# Crystals that contain germanium: mean nearest-neighbour distance, minimum direct gap and effective hole mass

The table below lists the mean nearest-neighbour distance, minimum direct gap and effective hole mass of 7 crystals that contain germanium, as calculated with PW91 in VASP.

| crystal | mean nearest-neighbour distance (Å) | minimum direct gap (eV) | hole mass (mₑ) |
|---|---|---|---|
| Y2TiGeO6 (R32) | 2.0039 | 0.9 | 2.80 |
| GeSnO4 (Cmmm) | 1.9571 | 0.6 | 1.41 |
| SiGe3O8 (P2/m) | 1.8600 | 1.7 | 1.36 |
| GeO2 (rutile) | 1.9116 | 1.1 | 1.34 |
| Si3GeO8 (P2/m) | 1.8027 | 3.6 | 1.30 |
| MgGeN2 (R-3m) | 2.0987 | 2.7 | 0.71 |
| ZrPtGe (half-Heusler) | 2.6913 | 1.7 | 0.37 |

The extremes of the minimum direct gap in this set are Si3GeO8, at 3.6 eV, and GeSnO4, at 0.6 eV, the former being the largest and the latter the smallest. A larger effective hole mass is usually accompanied by a smaller minimum direct gap in this table. Not every pair follows the trend. Si3GeO8, whose effective hole mass is larger than that of ZrPtGe (1.30 mₑ versus 0.37 mₑ), has a minimum direct gap of 3.6 eV, which is larger than the 1.7 eV found for ZrPtGe.